The density of states near the Fermi level, mean nearest-neighbour distance and surface energy of films with (001) faces

What follows is a table of 6 films with (001) faces. The density of states near the Fermi level, mean nearest-neighbour distance and surface energy given for each were calculated in VASP 6.6.1 with LDA.

```json
[
  {"crystal": "VO2(001)", "crystal structure": "P4_2/mnm", "film": "5.4 Å", "DOS within 0.2 eV of the Fermi level (states/eV per atom)": 0.67, "mean nearest-neighbour distance (Å)": 1.779, "surface energy (J/m²)": 1.533},
  {"crystal": "TiB(001)", "crystal structure": "Pnma", "film": "9.0 Å", "DOS within 0.2 eV of the Fermi level (states/eV per atom)": 0.75, "mean nearest-neighbour distance (Å)": 1.998, "surface energy (J/m²)": 3.540},
  {"crystal": "MnSi(001)", "crystal structure": "P2_13", "film": "6.7 Å", "DOS within 0.2 eV of the Fermi level (states/eV per atom)": 0.79, "mean nearest-neighbour distance (Å)": 2.303, "surface energy (J/m²)": 2.774},
  {"crystal": "Al5Co2(001)", "crystal structure": "C2/m", "film": "11.9 Å", "DOS within 0.2 eV of the Fermi level (states/eV per atom)": 0.49, "mean nearest-neighbour distance (Å)": 2.398, "surface energy (J/m²)": 1.368},
  {"crystal": "Ru(001)", "crystal structure": "fcc", "film": "9.4 Å", "DOS within 0.2 eV of the Fermi level (states/eV per atom)": 1.46, "mean nearest-neighbour distance (Å)": 2.594, "surface energy (J/m²)": 3.672},
  {"crystal": "Pt(001)", "crystal structure": "fcc", "film": "3.9 Å", "DOS within 0.2 eV of the Fermi level (states/eV per atom)": 1.80, "mean nearest-neighbour distance (Å)": 2.690, "surface energy (J/m²)": 2.414}
]
```

The highest density of states near the Fermi level in the table belongs to Pt(001) (1.80 states/eV per atom), the lowest to Al5Co2(001) (0.49 states/eV per atom). A larger mean nearest-neighbour distance mostly goes together with a higher density of states near the Fermi level in this table, although some crystals depart from this. The tendency does not hold for Al5Co2(001) and TiB(001). Here the crystal with the larger mean nearest-neighbour distance, Al5Co2(001) (2.398 Å against 1.998 Å), has the lower density of states near the Fermi level: 0.49 states/eV per atom against 0.75 states/eV per atom.